## Mean nearest-neighbour distance, minimum direct gap, lattice parameter c and density of crystals of space group I-42d

Collected here are 7 crystals of space group I-42d together with their mean nearest-neighbour distance, minimum direct gap, lattice parameter c and density, as calculated in GPAW with MS2.

| crystal | mean nearest-neighbour distance (Å) | minimum direct gap (eV) | c (Å) | density (g/cm³) |
|---|---|---|---|---|
| MgGeAs2 | 2.482 | 1.3 | 11.122 | 4.153 |
| CdSiAs2 | 2.431 | 1.2 | 10.951 | 5.082 |
| MgSiAs2 | 2.425 | 1.6 | 10.719 | 3.582 |
| ZnSiAs2 | 2.384 | 1.4 | 10.922 | 4.732 |
| GaAlP2 | 2.370 | 2.0 | 10.974 | 3.195 |
| BeGeAs2 | 2.297 | 1.4 | 10.833 | 4.878 |
| BeSiAs2 | 2.280 | 1.4 | 10.641 | 4.109 |

The density and the minimum direct gap largely run against each other: a higher density usually comes with a smaller minimum direct gap. Not every pair fits, however. Compared with MgGeAs2, BeGeAs2 has the higher density, 4.878 g/cm³ against 4.153 g/cm³, and still its minimum direct gap of 1.4 eV is larger than the 1.3 eV of MgGeAs2. Of the crystals in the table, GaAlP2 has the largest minimum direct gap, at 2.0 eV, while CdSiAs2 has the smallest, at 1.2 eV.